## Calculated values: elastic constant C44 and lattice parameter a of crystals of space group P6_3mc that contain sulfur

For 6 crystals of space group P6_3mc that contain sulfur, the elastic constant C44 and lattice parameter a given below were calculated with rev-vdW-DF2 using VASP.

| crystal | C44 (GPa) | a (Å) |
|---|---|---|
| ReTeS | 16 | 3.271 |
| WTeS | 22 | 3.347 |
| MoTeS | 21 | 3.348 |
| TiS2 | 8 | 3.386 |
| PtS2 | 16 | 3.562 |
| ZrS2 | 7 | 3.658 |

Crystals with a larger lattice parameter a generally have a lower elastic constant C44. One departure from the trend concerns MoTeS and ReTeS. The lattice parameter a is 3.348 Å for MoTeS and 3.271 Å for ReTeS, while the elastic constant C44 is 21 GPa and 16 GPa respectively, so the elastic constant C44 of MoTeS is higher. A mean elastic constant C44 of 20 GPa applies to the 3 crystals that contain tellurium, while the rest average 10 GPa.